For 14 crystals that contain gallium, the table gives the minimum direct gaps as calculated with G0W0@PBEsol in VASP. The structures used here are those relaxed with LDA. The mean atomic mass is not a calculated result. It follows from the formula.

| crystal | structure | minimum direct gap (eV) | mean atomic mass (u) |
|---|---|---|---|
| Ga3SbAsP | Imm2 | 1.1 | 73 |
| GaIn2P3 | Cm | 1.5 | 65 |
| GaAlAs2 | P-4m2 | 1.9 | 62 |
| GaAlAs2 | R3m | 1.8 | 62 |
| GaIn2N3 | P-3m1 | 1.5 | 57 |
| GaP | wurtzite | 2.2 | 50 |
| GaP | zinc blende | 3.0 | 50 |
| GaCuO2 | P6_3/mmc | 3.0 | 41 |
| Ga3AlN4 | P3m1 | 3.8 | 37 |
| ScAlGaInO6 | R3 | 5.2 | 35 |
| AlGa2N3 | P3m1 | 3.8 | 35 |
| ScGa2PO7 | Cm | 6.5 | 30 |
| LiGaO2 | P4/mmm | 3.6 | 27 |
| Al5GaN6 | P31m | 5.5 | 24 |

The minimum direct gap ranges from 1.1 eV for Ga3SbAsP to 6.5 eV for ScGa2PO7. Crystals with a higher mean atomic mass mostly have a smaller minimum direct gap. An exception: ScAlGaInO6, with a higher mean atomic mass than LiGaO2 (35 u against 27 u), has a minimum direct gap of 5.2 eV, which is larger than the 3.6 eV of LiGaO2. The 3 crystals that contain arsenic have a mean minimum direct gap of 1.6 eV. The others have a mean of 3.6 eV.